The table lists the work function and mean nearest-neighbour distance of 20 films with (001) faces, calculated with PBEsol in GPAW 26.7.0.

| crystal | crystal structure | film | work function (eV) | mean nearest-neighbour distance (Å) |
|---|---|---|---|---|
| VW2Si6(001) | Immm | 14.3 Å | 4.9 | 2.55 |
| AgPt(001) | – | 8 Å, Pt at the surface | 5.8 | 2.79 |
| Cu3Au2(001) | C2/m | 11.1 Å | 4.8 | 2.55 |
| ScPb2Se3(001) | – | 8 Å, Pb at the surface | 3.2 | 2.78 |
| Pt2SiGe(001) | – | 7 Å, Ge at the surface | 4.9 | 2.40 |
| ZrGe(001) | rock salt | 10.8 Å | 4.4 | 2.67 |
| Ir(001) | fcc | 9.6 Å | 5.7 | 2.65 |
| Ti2WGe6(001) | C222 | 6.7 Å | 4.1 | 2.63 |
| Li(001) | fcc | 10.8 Å | 3.2 | 3.05 |
| CoNi2Si6(001) | Immm | 22.7 Å | 4.9 | 2.30 |
| MoSi2(001) | I4/mmm | 15.7 Å | 4.5 | 2.56 |
| Ta4GaSe8(001) | F-43m | 15.5 Å | 4.6 | 2.49 |
| CuP2(001) | P2_1/c | 3.4 Å | 5.3 | 2.17 |
| CoWB(001) | Pnma | 6.6 Å | 4.3 | 2.12 |
| TaGaAs(001) | C2 | 11.3 Å | 4.2 | 2.57 |
| Cr3Se4(001) | C2/m | 11.2 Å | 4.8 | 2.44 |
| Ba2IrO4(001) | I4/mmm | 13.2 Å | 2.0 | 2.21 |
| NiRuSiGe(001) | P2_1 | 13.9 Å | 4.3 | 2.36 |
| Ba3Sr2Si5(001) | – | 10 Å, Sr at the surface | 3.0 | 2.86 |
| ScS(001) | rock salt | 7.7 Å | 2.9 | 2.49 |

Among these crystals, the mean nearest-neighbour distance is largest for Li(001) (3.05 Å) and smallest for CoWB(001) (2.12 Å). The work function and the mean nearest-neighbour distance appear unrelated across these crystals.